Below are 11 crystals of space group I-4m2 that contain arsenic with their band gap and volume per atom. The values come from calculations with PBE, run in VASP 6.6.1. The mean atomic mass comes from the chemical formula, not from the calculations.

```json
[
  {"crystal": "BAs", "band gap (eV)": 0.0, "mean atomic mass (u)": 43, "volume per atom (Å³)": 13.9},
  {"crystal": "Al3AsN2", "band gap (eV)": 0.0, "mean atomic mass (u)": 31, "volume per atom (Å³)": 14.0},
  {"crystal": "AlB2As3", "band gap (eV)": 0.6, "mean atomic mass (u)": 46, "volume per atom (Å³)": 16.9},
  {"crystal": "Al2BAs3", "band gap (eV)": 0.8, "mean atomic mass (u)": 48, "volume per atom (Å³)": 20.2},
  {"crystal": "Ga2BAs3", "band gap (eV)": 0.5, "mean atomic mass (u)": 63, "volume per atom (Å³)": 20.2},
  {"crystal": "Ga5As2P3", "band gap (eV)": 0.9, "mean atomic mass (u)": 59, "volume per atom (Å³)": 22.0},
  {"crystal": "Al2GaAs3", "band gap (eV)": 1.1, "mean atomic mass (u)": 58, "volume per atom (Å³)": 23.6},
  {"crystal": "ScAs2", "band gap (eV)": 0.0, "mean atomic mass (u)": 65, "volume per atom (Å³)": 25.0},
  {"crystal": "Ga3SbAs2", "band gap (eV)": 0.0, "mean atomic mass (u)": 80, "volume per atom (Å³)": 25.9},
  {"crystal": "AlIn2As3", "band gap (eV)": 0.1, "mean atomic mass (u)": 80, "volume per atom (Å³)": 27.4},
  {"crystal": "InAs", "band gap (eV)": 0.0, "mean atomic mass (u)": 95, "volume per atom (Å³)": 29.6}
]
```

In general, the higher the mean atomic mass, the larger the volume per atom. Compare Ga2BAs3 and Al2GaAs3. The mean atomic mass is higher for Ga2BAs3 (63 u) than for Al2GaAs3 (58 u). The volume per atom is smaller for Ga2BAs3 (20.2 Å³) than for Al2GaAs3 (23.6 Å³).